**Results for crystals that contain magnesium, Debye temperature, longitudinal speed of sound and bulk modulus**

Below you'll find Debye temperature, longitudinal speed of sound and bulk modulus of 11 crystals that contain magnesium, as calculated with PBEsol in the unnamed plane-wave code.

\begin{tabular}{lrrrr}
\hline
crystal & structure & elastic Debye temperature (K) & longitudinal speed of sound (km/s) & bulk modulus (GPa) \\
\hline
MgHgTe2 & I-42d & 151.08 & 3.067 & 39 \\
MgZnCd2TeSe3 & P1 & 201.72 & 3.767 & 50 \\
MgCuBi & half-Heusler & 247.28 & 3.745 & 65 \\
Mg2Zn4Te3S3 & Cm & 249.51 & 4.292 & 53 \\
MgZn3Se4 & Cm & 256.67 & 4.343 & 59 \\
MgZnCd2S4 & P3m1 & 260.94 & 4.696 & 63 \\
MgTe & rock salt & 290.05 & 4.380 & 50 \\
Mg8TeSeS6 & Pm & 291.43 & 5.372 & 52 \\
MgZn4S2O3 & Cm & 382.85 & 5.772 & 105 \\
Mg2Zn3CdO6 & Cm & 389.12 & 5.902 & 127 \\
Mg6SeS5 & P-62m & 484.45 & 6.691 & 75 \\
\hline
\end{tabular}

There is a tendency for Debye temperature and longitudinal speed of sound to rise together: where the Debye temperature is higher, the longitudinal speed of sound is usually higher too. An exception shows up with MgCuBi, whose Debye temperature of 247.28 K is higher than that of MgZnCd2TeSe3 (201.72 K). Its longitudinal speed of sound, 3.745 km/s, is nonetheless lower than the 3.767 km/s of MgZnCd2TeSe3. The 5 crystals that contain sulfur have a mean longitudinal speed of sound of 5.365 km/s, the others one of 4.201 km/s.